Gathered in the table are 7 crystals of three elements, together with their minimum direct gaps as calculated with GPAW using HSE06@PBE. Before these calculations, all structures were relaxed using LDA. Only the mean atomic mass is independent of the calculations, being determined by the formula alone.

| crystal | structure | minimum direct gap (eV) | mean atomic mass (u) |
|---|---|---|---|
| Mg2ZnO3 | P6_3mc | 4.032 | 27.00 |
| SrZrO3 | Amm2 | 5.729 | 45.37 |
| Hf3Si3N8 | R3 | 4.127 | 52.27 |
| GaAlSb2 | Cm | 0.928 | 85.06 |
| In2CdS4 | spinel | 2.519 | 67.18 |
| Mg3ZnSe4 | P4/mmm | 1.651 | 56.77 |
| AlGaO3 | C2/m | 5.360 | 28.94 |

In most of these crystals a larger minimum direct gap is matched by a lower mean atomic mass, although this holds as a tendency rather than a rule. One departure from the trend concerns SrZrO3 and Mg2ZnO3. Although the minimum direct gap of SrZrO3 is larger, at 5.729 eV compared with 4.032 eV, its mean atomic mass is higher, 45.37 u against 27.00 u. Of the crystals in the table, SrZrO3 has the largest minimum direct gap, at 5.729 eV, while GaAlSb2 has the smallest, at 0.928 eV. The 3 crystals that contain oxygen have a mean minimum direct gap of 5.040 eV, compared with 2.306 eV for the remainder.